## Calculated lattice parameters a of crystals of space group P6_222

For 13 crystals of space group P6_222, the table gives the lattice parameters a. These are calculated values, obtained with PBE+U in VASP. The mean atomic mass is not a calculated result. It follows directly from the chemical formula. Not every crystal here has been made, and these calculations cannot tell which ones can be. Some exist only on paper.

| crystal | a (Å) | mean atomic mass (u) |
|---|---|---|
| GdPt2C | 5.32 | 139.9 |
| EuPt2C | 5.49 | 138.5 |
| EuPt2B | 5.63 | 138.2 |
| SnO2 | 6.03 | 50.2 |
| FeAgGeO4 | 6.01 | 42.9 |
| MnAgGeO4 | 6.34 | 42.8 |
| CrAgGeO4 | 6.32 | 42.4 |
| CrCuGeO4 | 5.57 | 36.0 |
| GeO2 | 5.47 | 34.9 |
| NaCoGeO4 | 6.01 | 31.2 |
| LiFeGeO4 | 5.57 | 28.5 |
| NaMnAlO4 | 5.94 | 24.1 |
| SiO2 | 5.11 | 20.0 |

The lattice parameter a spans a range from 5.11 Å for SiO2 up to 6.34 Å for MnAgGeO4, which mark the smallest and largest values in the set. The lattice parameter a does not appear to depend in any clear way on the mean atomic mass for these crystals. In SiO2 5.11 Å, GeO2 5.47 Å, SnO2 6.03 Å, a single element moves down its group from one entry to the next, and each step brings a rise in the lattice parameter a. If you separate out the 3 crystals that contain silver, their mean lattice parameter a comes to 6.22 Å. The remaining crystals have a mean of 5.61 Å.